This table holds calculated values for 16 point defects in crystals that contain mercury. It gives their distance to the site's neighbours and change in volume per atom. PBE in the unnamed plane-wave code was used.

| crystal | crystal structure | defect | mean distance to neighbours (Å) | change in volume (%) |
|---|---|---|---|---|
| CdHg2Te3 | P3m1 | Br-doped, cell of 24 atoms | 3.139 | 1.748 |
| Cd2Hg2Te3Se | R3m | In-doped, cell of 32 atoms | 2.873 | 0.829 |
| HgZnTe2 | P-4m2 | 5% Bi | 2.783 | 0.165 |
| Ca2CdHgS4 | P3m1 | As-doped, cell of 32 atoms | 2.754 | 1.030 |
| Hg3TeS2 | P3m1 | Mn-doped, cell of 24 atoms | 2.533 | −1.846 |
| Hg2TeS | P-4m2 | 25% Br, −0.5% biaxial strain in the (001) plane | 3.068 | 3.975 |
| Cd2HgTe2Se | Imm2 | P-doped, cell of 30 atoms | 2.511 | −2.627 |
| Mn2HgSn | Pmmm | Zn-doped, cell of 32 atoms | 2.867 | −1.515 |
| MnHgO3 | cubic perovskite | 25% Ag | 2.711 | −0.957 |
| MnHgSe2 | Cm | Cu-doped, cell of 32 atoms | 2.464 | −1.504 |
| Hg3S2Cl2 | I2_13 | Se-doped, cell of 28 atoms | 2.550 | 0.706 |
| SrHg | CsCl type | Ag-doped, cell of 32 atoms | 3.460 | −0.373 |
| HgReO3 | cubic perovskite | Ga-doped, cell of 40 atoms | 2.015 | −0.229 |
| MgHgS2 | P-4m2 | Zn-doped, cell of 32 atoms | 2.382 | −1.795 |
| ZnCd3Hg2Te6 | P3m1 | 25% In | 2.953 | 1.521 |
| CdHgS2 | R3m | Li-doped, cell of 28 atoms | 2.456 | −2.067 |

The change in volume per atom and the distance to the site's neighbours tend to rise together. A larger change in volume per atom mostly goes with a larger distance to the site's neighbours. Compare As-doped Ca2CdHgS4 and Ag-doped SrHg. As-doped Ca2CdHgS4 has a larger change in volume per atom, 1.030 % against −0.373 %. Yet its distance to the site's neighbours is smaller, 2.754 Å against 3.460 Å.